Results for crystals of space group Imm2, band gaps

For 10 crystals of space group Imm2, the band gaps were computed with LDA in Elk. The table shows them. These values rest on structures relaxed with PBEsol. The mean atomic masses are taken from the formulas and were not calculated.

```
crystal    band gap (eV)  mean atomic mass (u)
Al3As2P            1.334                 43.63
YScInN3            1.088                 48.45
AlGa2As2P          0.994                 57.87
AlIn2P3            1.170                 58.26
In2BAsP2           0.200                 62.89
GaIn2AsP2          0.351                 72.71
TaNbP2             0.000                 83.95
TaNbSb2            0.000                129.34
YTaW2Mo2           0.000                138.24
TaNbBi2            0.000                172.95
```

There is a tendency for the band gap to be smaller in crystals whose mean atomic mass is higher. An exception is AlIn2P3: its mean atomic mass is higher than that of YScInN3 (58.26 u against 48.45 u), yet its band gap is larger (1.170 eV against 1.088 eV). The 3 crystals that contain aluminium have a mean band gap of 1.166 eV. For the others the mean is 0.234 eV.